We calculated the formation energy, degree of spin polarisation near the Fermi level and mean nearest-neighbour distance of 7 crystals of three elements with PBE, using VASP. The results are shown in the table below. The mean atomic mass is given for reference. It follows from the formula and is not something the calculations produce.

| crystal | mean atomic mass (u) | formation energy (eV/atom) | degree of spin polarisation (%) | mean nearest-neighbour distance (Å) |
|---|---|---|---|---|
| Fe2Ni3Pt3 (C2/m) | 109 | -0.10 | 55 | 2.5724 |
| Mn3FeSi4 (R3) | 42 | -0.48 | 53 | 2.2758 |
| CoCu3N (R3m) | 53 | 0.46 | 19 | 1.8010 |
| Na2NiO6 (R-3) | 22 | -0.68 | 19 | 1.6999 |
| CoNi3Pt2 (C2/m) | 104 | -0.05 | 70 | 2.5584 |
| CdNiS2 (R3m) | 59 | -0.31 | 32 | 2.3192 |
| MnAl4Au (I422) | 60 | -0.17 | 9 | 2.6263 |

As a rule, crystals with a higher mean atomic mass also have a larger mean nearest-neighbour distance, though the rule does not hold in every case. Fe2Ni3Pt3 does not follow this pattern. Its mean atomic mass of 109 u is higher than the 60 u of MnAl4Au, yet its mean nearest-neighbour distance, 2.5724 Å, is smaller than that of MnAl4Au (2.6263 Å). The crystal with the largest mean nearest-neighbour distance is MnAl4Au (2.6263 Å), and the one with the smallest mean nearest-neighbour distance is Na2NiO6 (1.6999 Å).